All values in the table were calculated with PET-OMAD-S in UPET and give the lattice parameter a, lattice parameter b and density of 8 crystals of space group Cmm2 that contain phosphorus.

<table>
<tr><th>crystal</th><th>a (Å)</th><th>b (Å)</th><th>density (g/cm³)</th></tr>
<tr><td>In2B2SbP3</td><td>6.6213</td><td>7.47</td><td>5.06</td></tr>
<tr><td>Sc3Al3Ga2P8</td><td>7.8853</td><td>7.88</td><td>2.82</td></tr>
<tr><td>Ga2In2SbP3</td><td>8.1668</td><td>8.25</td><td>4.91</td></tr>
<tr><td>Al2In2SbP3</td><td>8.1835</td><td>8.28</td><td>4.18</td></tr>
<tr><td>Nb2Cd3Sb2P2</td><td>8.2047</td><td>8.86</td><td>6.28</td></tr>
<tr><td>GaIn3Sb2P2</td><td>8.5417</td><td>8.62</td><td>5.29</td></tr>
<tr><td>Mg3Sb2As2P2</td><td>8.5657</td><td>8.90</td><td>3.71</td></tr>
<tr><td>Ga2In2Sb3P</td><td>8.6416</td><td>8.69</td><td>5.47</td></tr>
</table>

The crystals with a larger lattice parameter a mostly also have a larger lattice parameter b. Compared with Nb2Cd3Sb2P2, GaIn3Sb2P2 has the larger lattice parameter a (8.5417 Å against 8.2047 Å), yet its lattice parameter b is smaller, at 8.62 Å against 8.86 Å. Of all entries, Mg3Sb2As2P2 has the largest lattice parameter b and In2B2SbP3 the smallest lattice parameter b, with 8.90 Å and 7.47 Å.